Formation energy and volume per atom across a set of crystals that contain gallium

Calculated with MACE-MPA-0+D3(BJ) in MACE 0.3.16, the formation energy and volume per atom of 16 crystals that contain gallium are collected in the table below. Unlike the other columns, the mean atomic mass comes from the formula rather than from the calculations.

| crystal | mean atomic mass (u) | formation energy (eV/atom) | volume per atom (Å³) |
|---|---|---|---|
| AlGa2InO6 (R3) | 38 | −2.274 | 10.156 |
| Ga3AlN4 (Cm) | 37 | −0.864 | 11.184 |
| GdGaO3 (R3c) | 55 | −2.885 | 11.265 |
| ScGa5N6 (R3) | 40 | −0.796 | 11.734 |
| Sr2TaGaO6 (I4/m) | 52 | −3.021 | 12.436 |
| ScGaN2 (Cm) | 36 | −1.151 | 12.664 |
| GaO (I4/mmm) | 43 | −1.695 | 13.551 |
| AlGaO3 (Pmn2_1) | 29 | −2.522 | 14.137 |
| AlGa2P3 (P3m1) | 43 | −0.468 | 20.228 |
| AlGa2As3 (P-4m2) | 65 | −0.356 | 22.840 |
| Ga6Sb3As2P (Cm) | 80 | −0.194 | 25.228 |
| GaIn5As2P4 (Pm) | 76 | −0.196 | 25.833 |
| Al6Ga2Te3Se5 (Pm) | 67 | −0.505 | 26.581 |
| GaIn5As5P (Pm) | 87 | −0.197 | 27.225 |
| GaAlSb2 (R3m) | 85 | −0.102 | 28.823 |
| Ga2HgTe4 (I-4) | 121 | −0.262 | 31.698 |

Among these crystals, Ga2HgTe4 has the largest volume per atom, at 31.698 Å³, while AlGa2InO6 has the smallest, at 10.156 Å³. The volume per atom and the mean atomic mass tend to rise together: crystals with a larger volume per atom mostly show a higher mean atomic mass. With a volume per atom of 14.137 Å³, AlGaO3 exceeds GdGaO3 (11.265 Å³) in this respect, yet the mean atomic mass of AlGaO3, 29 u, is lower than that of GdGaO3, 55 u. On average, the volume per atom is 12.309 Å³ for the 5 crystals that contain oxygen and 22.185 Å³ for the rest.